Calculated distance to the site's neighbours and change in volume per atom of point defects in crystals that contain rhodium

The table below gives distance to the site's neighbours and change in volume per atom for 8 point defects in crystals that contain rhodium. All values were obtained from PET-OMat-S calculations carried out in UPET 0.3.1.

```
crystal,crystal structure,defect,mean distance to neighbours (Å),change in volume (%)
Li4RhH4,I4/m,"Ni-doped, cell of 36 atoms",1.6643,-1.9
Al4Ni3Rh,P4/mmm,"Mn-doped, cell of 32 atoms",2.4843,0.2
Co3Rh,Cu3Au type,"Cu-doped, cell of 32 atoms",2.5331,-0.6
Al2CuRh,P4/mmm,12.5% Fe,2.5389,-0.8
Ti2Co3Rh3,P-4m2,8.33% Ni,2.6119,0.0
Rh2As,antifluorite,"Sn-doped, cell of 24 atoms",2.6133,2.2
Rh,fcc,"Mo-doped, cell of 27 atoms",2.6802,0.3
CrRh3,Cu3Au type,"Mo-doped, cell of 32 atoms",2.6949,0.7
```

The largest change in volume per atom in the table belongs to Sn-doped Rh2As (2.2 %), and the smallest to Ni-doped Li4RhH4 (−1.9 %). Crystals with a larger change in volume per atom tend to have a larger distance to the site's neighbours as well, although the trend is not strict. Mn-doped Al4Ni3Rh runs against this trend. Its change in volume per atom is larger than that of Al2CuRh with 12.5% Fe (0.2 % against −0.8 %), yet its distance to the site's neighbours is smaller (2.4843 Å against 2.5389 Å).